Crystals of three elements, with computed density and mean nearest-neighbour distance

Calculations with PBE in VASP 6.6.1 were carried out for 9 crystals of three elements, and the resulting density and mean nearest-neighbour distance are tabulated below. No calculation is needed for the mean atomic mass, which is determined by the formula of each crystal.

| crystal | structure | density (g/cm³) | mean atomic mass (u) | mean nearest-neighbour distance (Å) |
|---|---|---|---|---|
| Ta3Nb2Ru5 | P2/m | 12.808 | 123.4 | 2.6609 |
| In2TeSe | Pmn2_1 | 5.722 | 109.1 | 2.7494 |
| Li6AlPb5 | P3m1 | 6.805 | 92.1 | 3.0098 |
| Ni8Si3Ge5 | Pm | 7.228 | 57.3 | 2.3292 |
| ZrMo3N4 | P2/m | 8.516 | 54.4 | 2.1896 |
| ZrNb3N4 | Pm-3m | 7.959 | 53.2 | 2.2313 |
| PbB2C2 | I4/mcm | 6.710 | 50.6 | 1.8277 |
| TiWO4 | I-4m2 | 7.272 | 49.3 | 1.9703 |
| Ga3InN4 | R3m | 6.154 | 47.5 | 1.9820 |

At one end of the range lies Ta3Nb2Ru5, whose density of 12.808 g/cm³ is the highest in the table. At the other end lies In2TeSe, with 5.722 g/cm³. If the crystals are sorted by density, the values of mean atomic mass show no recognisable trend.